# Crystals that contain antimony: band gaps

The band gaps shown here for 6 crystals that contain antimony are calculated values. PySCF was used, with B3LYP as the method. All structures had been relaxed beforehand, with LDA. No calculation is needed for the mean atomic mass, which is given by the formula.

```json
[
  {"crystal": "InSb (zinc blende)", "band gap (eV)": 0.93, "mean atomic mass (u)": 118.29},
  {"crystal": "GaSb (wurtzite)", "band gap (eV)": 1.16, "mean atomic mass (u)": 95.74},
  {"crystal": "AlIn3Sb4 (P-43m)", "band gap (eV)": 1.49, "mean atomic mass (u)": 107.31},
  {"crystal": "InAlSb2 (P-4m2)", "band gap (eV)": 1.92, "mean atomic mass (u)": 96.33},
  {"crystal": "Al3InSb4 (P-43m)", "band gap (eV)": 2.11, "mean atomic mass (u)": 85.35},
  {"crystal": "AlSb (zinc blende)", "band gap (eV)": 2.46, "mean atomic mass (u)": 74.37}
]
```

When the crystals are compared by mean atomic mass, those with the higher values are mostly found to have a smaller band gap. AlIn3Sb4 and GaSb go against this. Although the mean atomic mass of AlIn3Sb4 (107.31 u) is higher than that of GaSb (95.74 u), a larger band gap is obtained for AlIn3Sb4: 1.49 eV against 1.16 eV. Of all crystals in the table, InSb has the smallest band gap (0.93 eV) and AlSb the largest (2.46 eV). A nearly equal mean atomic mass (95.74 u and 96.33 u) does not imply a similar band gap, as is seen for GaSb and InAlSb2, with 1.16 eV and 1.92 eV.